Calculated outward shift of the neighbours and gap between filled and empty levels of point defects in crystals that contain sulfur

This section reports outward shift of the neighbours and gap between filled and empty levels of 13 point defects in crystals that contain sulfur, computed with rev-vdW-DF2 in VASP.

| crystal | crystal structure | defect | mean outward shift of neighbours (Å) | gap between filled and empty levels (eV) |
|---|---|---|---|---|
| WMoTe3S | P3m1 | S-on-W antisite, cell of 24 atoms | 0.1 | 0.00 |
| Mo2TeSeS2 | P3m1 | Se vacancy, cell of 23 atoms | 0.0 | 0.00 |
| TiSnSeS3 | P3m1 | S vacancy (site 2 of 6), cell of 35 atoms | 0.0 | 0.00 |
| MnNiP2S6 | C2 | Mn-on-P antisite, cell of 30 atoms | 0.0 | 0.00 |
| WSeS | Pm | W vacancy (next to 2 S and 4 Se), cell of 23 atoms | 0.0 | 0.00 |
| Mo4Te3Se3S2 | P3m1 | S vacancy (site 2 of 2), cell of 35 atoms | 0.1 | 0.00 |
| PdSeS | P2_1/c | Pd-on-Se antisite, cell of 24 atoms | -0.1 | 0.02 |
| WMoSe2S2 | P-6m2 | Mo-on-S antisite, cell of 24 atoms | -0.1 | 0.08 |
| Mo2TeS3 | Pmn2_1 | Te vacancy, cell of 23 atoms | -0.1 | 0.28 |
| Sn4SeS7 | Cm | S vacancy (site 3 of 7), cell of 23 atoms | 0.0 | 0.44 |
| Sb4Te2Se3S | Cm | Se vacancy (site 3 of 3), cell of 29 atoms | -0.1 | 0.48 |
| Ga4Se3S | P3m1 | S-on-Se antisite (site 4 of 6), cell of 48 atoms | -0.1 | 0.72 |
| Ge3SnS4 | Pm | S vacancy (site 1 of 4), cell of 31 atoms | -0.3 | 0.79 |

Crystals with a larger gap between filled and empty levels tend to have a smaller outward shift of the neighbours, though not in every case. The S vacancy in Sn4SeS7 and the Pd-on-Se antisite in PdSeS do not follow this tendency. The S vacancy in Sn4SeS7 has the larger gap between filled and empty levels (0.44 eV against 0.02 eV), but its outward shift of the neighbours (0.0 Å) is larger than that of the Pd-on-Se antisite in PdSeS (-0.1 Å).